**Debye temperatures of crystals of three elements**

We ran rev-vdW-DF2 calculations in CP2K for 10 crystals of three elements. The table shows the resulting Debye temperatures. The column with mean atomic mass is not a result of the calculations. It follows directly from the formula.

\begin{tabular}{lrrr}
\hline
crystal & structure & mean atomic mass (u) & elastic Debye temperature (K) \\
\hline
Hg2TeSe & R3m & 151.94 & 124 \\
Ta3InC & Pm-3m & 133.94 & 58 \\
ScAuSn & half-Heusler & 120.21 & 268 \\
Sn5Te4Se & I4/mmm & 118.29 & 220 \\
CsCdBr3 & cubic perovskite & 97.01 & 178 \\
RbCdBr3 & cubic perovskite & 87.52 & 178 \\
BaPd2P2 & I4/mmm & 82.42 & 309 \\
Ti3InC & Pm-3m & 54.09 & 521 \\
Sc3GaSi & Pm-3m & 46.54 & 397 \\
GaAlN2 & P-4m2 & 31.18 & 718 \\
\hline
\end{tabular}

Crystals with a higher Debye temperature tend to have a lower mean atomic mass. Not all crystals follow it. ScAuSn has a higher Debye temperature than RbCdBr3, 268 K versus 178 K. Its mean atomic mass, however, is higher: 120.21 u versus 87.52 u. The Debye temperature spans from 58 K for Ta3InC to 718 K for GaAlN2.